### Point defects in crystals that contain tellurium: distance to the site's neighbours and change in volume per atom

The table lists the distance to the site's neighbours and change in volume per atom of 14 point defects in crystals that contain tellurium, as calculated with MACE-MPA-0+D3(BJ) in MACE.

```
crystal,crystal structure,defect,mean distance to neighbours (Å),change in volume (%)
Al2Ga6TeSe7,P3m1,16.7% Si,2.4005,-0.52
In8Te3Se3S2,P3m1,4.17% Si,2.4369,-1.27
Sb2Te2S,P1,"Ge-doped, cell of 30 atoms",2.4811,-1.23
Ga8Te2Se3S3,P3m1,"Si-doped, cell of 48 atoms",2.5227,-0.35
MgZn2Cd2Te5,Imm2,10% As,2.5448,-1.13
MoTeS,R3m,8.33% As,2.5472,0.13
Zn6Te5Se,P3m1,6.67% Sb,2.6055,-0.01
Ga8Te3Se5,P3m1,6.67% Sb,2.6207,0.80
In2TeSe,R3m,"7.14% Zn, −4.5% biaxial strain in the (0001) plane",2.6484,-0.90
Zn2TeSe,Pm,"Br-doped, cell of 24 atoms",2.7186,-0.56
Ga6In2TeSe7,P3m1,5.56% Sn,2.7231,0.42
Cd5HgTe4Se2,P3m1,"Bi-doped, cell of 36 atoms",2.8580,1.08
Bi3TeSe2,P3m1,8.33% Cl,2.9920,0.55
MgCdTe2,P3m1,"Sb-doped, cell of 36 atoms",3.0300,1.18
```

Crystals with a larger change in volume per atom tend to have a larger distance to the site's neighbours as well. This does not hold for MoTeS with 8.33% As and Br-doped Zn2TeSe. The change in volume per atom of MoTeS with 8.33% As is larger, 0.13 % against -0.56 %, while its distance to the site's neighbours is smaller, 2.5472 Å against 2.7186 Å. The 4 crystals that contain sulfur have a mean distance to the site's neighbours of 2.4970 Å, the others one of 2.7142 Å.